## Calculated band gaps of crystals of space group I-42m

For 12 crystals of space group I-42m we calculated the band gaps with PBE in Quantum ESPRESSO 7.5, and the results are in the table below. The crystal structures had been relaxed with PBEsol before these calculations. The mean atomic mass column is taken from the formula rather than from the calculations.

```json
[
  {"crystal": "LaYSc2O6", "band gap (eV)": 3.3, "mean atomic mass (u)": 41.4},
  {"crystal": "Si7Ge", "band gap (eV)": 0.5, "mean atomic mass (u)": 33.7},
  {"crystal": "NaLaPb2O6", "band gap (eV)": 0.2, "mean atomic mass (u)": 67.2},
  {"crystal": "NaLaGe2O6", "band gap (eV)": 1.4, "mean atomic mass (u)": 40.3},
  {"crystal": "SrCaZr2O6", "band gap (eV)": 3.9, "mean atomic mass (u)": 40.6},
  {"crystal": "ZrTi2PbO6", "band gap (eV)": 0.0, "mean atomic mass (u)": 49.0},
  {"crystal": "NaLaSn2O6", "band gap (eV)": 2.1, "mean atomic mass (u)": 49.5},
  {"crystal": "BaSrZr2O6", "band gap (eV)": 3.6, "mean atomic mass (u)": 50.3},
  {"crystal": "SrCaRu2O6", "band gap (eV)": 0.0, "mean atomic mass (u)": 42.6},
  {"crystal": "Zr3GeO8", "band gap (eV)": 4.1, "mean atomic mass (u)": 39.5},
  {"crystal": "Zr2GeSnO8", "band gap (eV)": 2.6, "mean atomic mass (u)": 41.8},
  {"crystal": "Si7Sn", "band gap (eV)": 0.4, "mean atomic mass (u)": 39.4}
]
```

Replacing one element by the next one down its group does not shift the band gap consistently (NaLaGe2O6 1.4 eV, NaLaSn2O6 2.1 eV, NaLaPb2O6 0.2 eV). Sorting by mean atomic mass does not bring the band gap into any recognisable order. If we split the table, the 5 crystals that contain zirconium average 2.8 eV in band gap, and the remaining ones 1.1 eV. For SrCaRu2O6 and Zr2GeSnO8 the mean atomic mass is nearly the same (42.6 u vs. 41.8 u), but the band gap differs noticeably (0.0 eV vs. 2.6 eV).

With PBE, calculated band gaps usually come out below measured ones.